Calculated maximum zone-centre phonon frequency without LO shift, Young's modulus and longitudinal speed of sound of crystals that contain tellurium

Listed below are 9 crystals that contain tellurium together with their maximum zone-centre phonon frequency without LO shift, Young's modulus and longitudinal speed of sound. Each value is the result of a PBE calculation performed in VASP.

```
crystal,structure,"max. phonon at Γ, no LO shift (cm⁻¹)",Young's modulus (GPa),longitudinal speed of sound (km/s)
MgHgTeSe,Pmm2,256.7,36.2,3.167
Sc2TeO2,I4/mmm,538.2,108.3,5.379
Zn5TeC2,P-62m,769.0,81.5,4.407
Mg2Zn2TeSe3,Fmm2,285.1,50.5,4.146
CsKTe3,Cmc2_1,147.3,15.3,2.129
MgCd3Te2S2,P3m1,337.2,40.0,3.630
Ge2SnTeSe2,P3m1,179.0,54.6,3.337
TlSbTe2,R-3m,129.5,45.4,2.788
Zn2HgTe2S,P3m1,281.9,45.7,3.325
```

No crystal in the table exceeds the maximum zone-centre phonon frequency without LO shift of Zn5TeC2, which is 769.0 cm⁻¹, and none falls below that of TlSbTe2, which is 129.5 cm⁻¹. In general, the maximum zone-centre phonon frequency without LO shift is higher where the longitudinal speed of sound is higher, with some exceptions. Not every pair follows the trend, however. Sc2TeO2 has a higher longitudinal speed of sound than Zn5TeC2, with 5.379 km/s compared with 4.407 km/s, but its maximum zone-centre phonon frequency without LO shift of 538.2 cm⁻¹ is lower than the 769.0 cm⁻¹ of Zn5TeC2. The 3 crystals that contain zinc have a mean maximum zone-centre phonon frequency without LO shift of 445.3 cm⁻¹, compared with 264.6 cm⁻¹ for the remaining ones. It should be borne in mind that these calculations do not show whether every crystal listed can be made. Some are known only as hypothetical structures.